**Crystals of space group Cm that contain nitrogen compared by mean nearest-neighbour distance, maximum zone-centre phonon frequency without LO shift and formation energy**

For 16 crystals of space group Cm that contain nitrogen, the table gives mean nearest-neighbour distance, maximum zone-centre phonon frequency without LO shift and formation energy. The values come from PET-OMat-S calculations that I run in UPET 0.3.1. The mean atomic mass is not a calculated result. It follows from the formula alone.

| crystal | mean nearest-neighbour distance (Å) | mean atomic mass (u) | max. phonon at Γ, no LO shift (cm⁻¹) | formation energy (eV/atom) |
|---|---|---|---|---|
| In5AsP3N | 2.439 | 75.6 | 464.77 | −0.110 |
| GaIn7Sb7N | 2.654 | 108.7 | 505.27 | −0.006 |
| Ga2In3N5 | 2.031 | 55.4 | 609.35 | −0.147 |
| YSc4InN6 | 2.264 | 39.0 | 620.30 | −1.527 |
| Al3Ga2As3N2 | 2.093 | 47.3 | 652.43 | −0.418 |
| ZrTi6C2N5 | 2.112 | 33.7 | 669.35 | −1.529 |
| Al3Ga3AsN5 | 1.981 | 36.3 | 674.49 | −0.676 |
| Sc3Al3In2N8 | 2.093 | 34.8 | 680.51 | −1.013 |
| Al3In3P2N4 | 2.073 | 45.3 | 706.15 | −0.402 |
| TaCr5N6 | 2.012 | 43.7 | 768.94 | −0.651 |
| AlWMo2N4 | 1.920 | 57.3 | 817.59 | −0.442 |
| Al2B3P2N3 | 1.717 | 19.0 | 955.35 | −0.594 |
| Ga2B3P2N3 | 1.729 | 27.6 | 984.72 | −0.338 |
| Al2B2SbN3 | 1.697 | 29.9 | 1102.97 | −0.501 |
| Al2B2PN3 | 1.618 | 18.6 | 1334.25 | −0.554 |
| YSc4B2N7 | 1.874 | 27.7 | 1400.93 | −1.283 |

- The mean nearest-neighbour distance and the maximum zone-centre phonon frequency without LO shift mostly run against each other. A larger mean nearest-neighbour distance usually comes with a lower maximum zone-centre phonon frequency without LO shift.
- Compare ZrTi6C2N5 with Ga2In3N5. The mean nearest-neighbour distance is 2.112 Å for ZrTi6C2N5 and 2.031 Å for Ga2In3N5. The maximum zone-centre phonon frequency without LO shift is 669.35 cm⁻¹ and 609.35 cm⁻¹. So ZrTi6C2N5 has the larger mean nearest-neighbour distance and yet the higher maximum zone-centre phonon frequency without LO shift.
- Averaged over the crystals that contain boron, 5 in all, the maximum zone-centre phonon frequency without LO shift is 1155.64 cm⁻¹. For the rest it is 651.74 cm⁻¹.
- The maximum zone-centre phonon frequency without LO shift is highest for YSc4B2N7, at 1400.93 cm⁻¹, and lowest for In5AsP3N, at 464.77 cm⁻¹.